Below are 8 crystals that contain thallium. The minimum direct gaps in the table come from WC calculations run in FLEUR. Before these calculations, the structures had been relaxed with r2SCAN. The mean atomic mass column needs no calculation, since it is fixed by the formula.

| crystal | mean atomic mass (u) | minimum direct gap (eV) |
|---|---|---|
| TlBiS2 (R-3m) | 119 | 0.379 |
| AlTlTe2 (I4/mcm) | 122 | 0.572 |
| Ba2TlPCl2 (P-6m2) | 97 | 0.629 |
| TlGeI3 (R3m) | 132 | 0.950 |
| TlI (CsCl type) | 166 | 1.931 |
| TlI (Cmcm) | 166 | 1.986 |
| Tl2SnCl6 (Fm-3m) | 82 | 2.391 |
| Tl2CdCl4 (I4/mmm) | 95 | 2.837 |

There is no clear trend between the minimum direct gap and the mean atomic mass here. Tl2CdCl4 has the largest minimum direct gap in the table at 2.837 eV, and TlBiS2 the smallest minimum direct gap at 0.379 eV.